## Elemental crystals: longitudinal speed of sound, density and bulk modulus

The longitudinal speed of sound, density and bulk modulus tabulated here were calculated for 9 elemental crystals. The calculations used r2SCAN+rVV10 and were run in VASP.

```
crystal        longitudinal speed of sound (km/s)  density (g/cm³)  bulk modulus (GPa)
Pb (diamond)                                 2.31            8.412                32.0
Te (Pmma)                                    2.83            6.581                42.2
Sn (diamond)                                 3.74            5.648                45.6
Ge (diamond)                                 5.29            5.299                75.4
Si (diamond)                                 9.05            2.329                98.6
Si (P6_3/mmc)                                9.02            2.329                99.0
Cu (fcc)                                     5.22            9.294               173.7
Ni (fcc)                                     6.31            9.330               225.9
C (diamond)                                 18.32            3.536               454.7
```

The longitudinal speed of sound ranges from 2.31 km/s for Pb up to 18.32 km/s for C. As a rule, though not without exceptions, the crystals with a higher longitudinal speed of sound are also those with a higher bulk modulus. One departure from the trend involves Si (diamond) and Cu. The longitudinal speed of sound is 9.05 km/s for Si (diamond) and 5.22 km/s for Cu, whereas the bulk modulus is 98.6 GPa and 173.7 GPa respectively, so the bulk modulus of Si (diamond) is lower despite its higher longitudinal speed of sound.